Bulk moduli for a set of crystals of two elements

Here we give the bulk moduli of 10 crystals of two elements. The values come from r2SCAN calculations in the unnamed code. The calculations do not give the mean atomic mass. We obtain it from the formula.

| crystal | structure | bulk modulus (GPa) | mean atomic mass (u) |
|---|---|---|---|
| Ag8Sn | I4/mmm | 96 | 109.1 |
| NiAu7 | Fm-3m | 160 | 179.7 |
| In2Ru | Fddd | 130 | 110.2 |
| La2O3 | P-4m2 | 95 | 65.2 |
| Nb2Au3 | I4/mmm | 179 | 155.3 |
| TaV6 | I4/mmm | 193 | 69.5 |
| PdGe | NiAs type | 136 | 89.5 |
| AgMo3 | Pm-3n | 238 | 98.9 |
| RhRu | P4/mmm | 311 | 102.0 |
| BaB6 | Pm-3m | 149 | 28.9 |

RhRu has the highest bulk modulus in the table, 311 GPa. La2O3 has the lowest, 95 GPa. We see no clear link between the mean atomic mass and the bulk modulus in these data.